## A table of elastic constant C44, Debye temperature and entropy at 298 K for crystals that contain magnesium

This table gathers elastic constant C44, Debye temperature and entropy at 298 K for 10 crystals that contain magnesium. All of them came from PET-OMAD-S calculations run in UPET 0.3.1.

| crystal | structure | C44 (GPa) | elastic Debye temperature (K) | entropy at 298 K (J/(K·mol of atoms)) |
|---|---|---|---|---|
| MgH2 | rutile | 32.4 | 702 | 10.9 |
| MgNiAs | half-Heusler | 44.9 | 370 | 30.3 |
| KMgP | P4/nmm | 14.7 | 350 | 31.4 |
| Mg3As2 | P-3m1 | 26.2 | 318 | 31.8 |
| MgGeAs2 | I-42d | 32.5 | 278 | 33.5 |
| MgPb2SeS2 | P-3m1 | 44.2 | 243 | 41.3 |
| MgAuSn | half-Heusler | 35.9 | 226 | 39.0 |
| SrMg | CsCl type | 19.1 | 213 | 43.6 |
| Mg2TeS | P3m1 | 9.0 | 210 | 33.8 |
| MgCdTe2 | P3m1 | 10.3 | 164 | 43.5 |

At one end of the range was MgH2, with a Debye temperature of 702 K. At the other was MgCdTe2, with 164 K. Broadly, the crystals with the higher entropies at 298 K were those with the lower Debye temperatures. One exception was MgPb2SeS2 compared with Mg2TeS. Its entropy at 298 K was higher, at 41.3 J/(K·mol of atoms) versus 33.8 J/(K·mol of atoms), but its Debye temperature, at 243 K, was higher than the 210 K of Mg2TeS.